## Films that contain aluminium: work function and density of states near the Fermi level

For 14 films that contain aluminium, I calculated the work function and density of states near the Fermi level with LDA, using SIESTA 5.4.2. The values are collected below. The geometries used here come from an earlier relaxation with PBEsol.

\begin{tabular}{lrrrr}
\hline
crystal & crystal structure & film & work function (eV) & DOS within 0.2 eV of the Fermi level (states/eV per atom) \\
\hline
Al4NiHg(11-20) & R-3m & 8.3 Å & 4.32 & 0.4 \\
TiAl2CoNi2(010) & Amm2 & 6.2 Å & 4.58 & 0.7 \\
VAl3(100) & I4/mmm & 7.5 Å & 4.37 & 0.7 \\
Al2CuRh(110) & P4/mmm & 4.2 Å & 4.85 & 0.6 \\
MgAl4(010) & P-1 & 4.7 Å & 4.13 & 0.4 \\
Al2CuRu(110) & P4/mmm & 8.6 Å & 4.88 & 0.4 \\
AlPt(110) & P4/mmm & 9.0 Å & 4.95 & 0.3 \\
AlCo2Rh(110) & Pmmm & 8.4 Å & 4.96 & 1.3 \\
Al2CoCu(100) & Pmn2\_1 & 6.2 Å & 4.76 & 0.7 \\
MgAl2Cu(001) & Cmcm & 14.2 Å & 4.21 & 0.4 \\
Al4Ni3Pt(110) & P4/mmm & 6.1 Å & 4.83 & 0.5 \\
Al5Ni2(100) & C2/m & 4.4 Å & 4.27 & 0.6 \\
AlIn3Pt2(010) & Cmmm & 12.5 Å & 4.55 & 0.5 \\
Al2NiRu(110) & P4/mmm & 6.3 Å & 4.89 & 0.5 \\
\hline
\end{tabular}

Within this table, knowing the work function of a crystal tells one little about its density of states near the Fermi level.